### Computed band gaps of crystals of three elements

The band gaps of 14 crystals of three elements were determined by HSE06 calculations in PySCF and are presented below. Prior to these calculations, all structures had been relaxed using r2SCAN+D3(BJ). The mean atomic mass requires no calculation and is obtained from the chemical formula.

| crystal | mean atomic mass (u) | band gap (eV) |
|---|---|---|
| BiSbSe3 (R3m) | 113.53 | 0.5 |
| InCuI4 (C2/m) | 114.33 | 0.6 |
| Sb2Te2Se (R3m) | 115.54 | 0.7 |
| GaIn3Te4 (P3m1) | 115.57 | 0.7 |
| In2Se2S (P-3m1) | 83.93 | 0.7 |
| Ga3InTe4 (P3m1) | 104.30 | 0.9 |
| WTeSe (P-3m1) | 130.14 | 1.1 |
| WSeS (P-6m2) | 98.29 | 1.2 |
| Hf2Se3S (P3m1) | 104.33 | 1.2 |
| SnSeS (P6_3mc) | 76.58 | 1.4 |
| ZrSnS4 (P3m1) | 56.36 | 1.8 |
| HfSnS4 (P3m1) | 70.91 | 2.1 |
| Ga3InS4 (P3m1) | 56.53 | 2.1 |
| AlPS4 (I222) | 31.03 | 3.5 |

Of all entries, AlPS4 shows the largest band gap, 3.5 eV, whereas the band gap of BiSbSe3, 0.5 eV, is the smallest. The band gap generally runs counter to the mean atomic mass, being smaller in crystals whose mean atomic mass is higher.

One departure from the trend concerns WTeSe and BiSbSe3: the mean atomic mass of WTeSe is higher (130.14 u versus 113.53 u), yet its band gap (1.1 eV) is larger than that of BiSbSe3 (0.5 eV). For the 8 entries that contain sulfur, the mean band gap amounts to 1.8 eV, as against 0.8 eV for the rest.